Overview of density and volume per atom for crystals of four elements

For 18 crystals of four elements we calculated the density and volume per atom with MACE-MPA-0 in MACE, and the results are in the table below. The mean atomic mass in the table comes straight from the formula, not from the calculations.

\begin{tabular}{lrrr}
\hline
crystal & mean atomic mass (u) & density (g/cm³) & volume per atom (Å³) \\
\hline
ZrHfTi2O8 (Cm) & 41 & 5.136 & 13.3 \\
Ni3Pd2PtSi3 (Amm2) & 74 & 9.662 & 12.8 \\
HfSi2SnO8 (Imm2) & 40 & 6.459 & 10.3 \\
Ga6As3P2N (P31m) & 60 & 4.855 & 20.5 \\
In6BiSb2P3 (Cm) & 103 & 5.375 & 31.8 \\
Hf2SiGeO8 (Pmmm) & 49 & 7.433 & 10.9 \\
Li3AuB4C4 (P2/m) & 26 & 5.001 & 8.6 \\
MgZn3Cd2O6 (Pmmm) & 45 & 6.587 & 11.4 \\
Zn2AlPN4 (I-4) & 31 & 4.759 & 10.7 \\
EuPdPtAs2 (P4/nmm) & 121 & 10.052 & 19.9 \\
LaSmCuO4 (I4mm) & 60 & 7.068 & 14.0 \\
TaInGe2O6 (P4/mmm) & 54 & 6.466 & 13.8 \\
Al2GaBSb4 (Pmm2) & 78 & 4.823 & 26.8 \\
BaSr3Sn4O12 (P-42m) & 53 & 6.343 & 14.0 \\
KP2HO6 (R32) & 20 & 3.965 & 8.3 \\
Nb3Co2Ni2Si5 (Pmm2) & 55 & 6.136 & 14.8 \\
CoPtSiGe (P4mm) & 89 & 10.639 & 13.8 \\
Al2Ga2P3N (R3m) & 38 & 3.360 & 18.6 \\
\hline
\end{tabular}

The volume per atom ranges from 8.3 Å³ for KP2HO6 up to 31.8 Å³ for In6BiSb2P3. On the whole, the mean atomic mass and the volume per atom go up together: a higher mean atomic mass tends to come with a larger volume per atom.

The trend breaks for Ni3Pd2PtSi3 and Al2Ga2P3N. Ni3Pd2PtSi3 has a mean atomic mass of 74 u and Al2Ga2P3N one of 38 u, yet the volume per atom is 12.8 Å³ for Ni3Pd2PtSi3 and 18.6 Å³ for Al2Ga2P3N, so smaller for Ni3Pd2PtSi3. The 3 crystals that contain gallium have a mean volume per atom of 22.0 Å³, the others one of 13.9 Å³.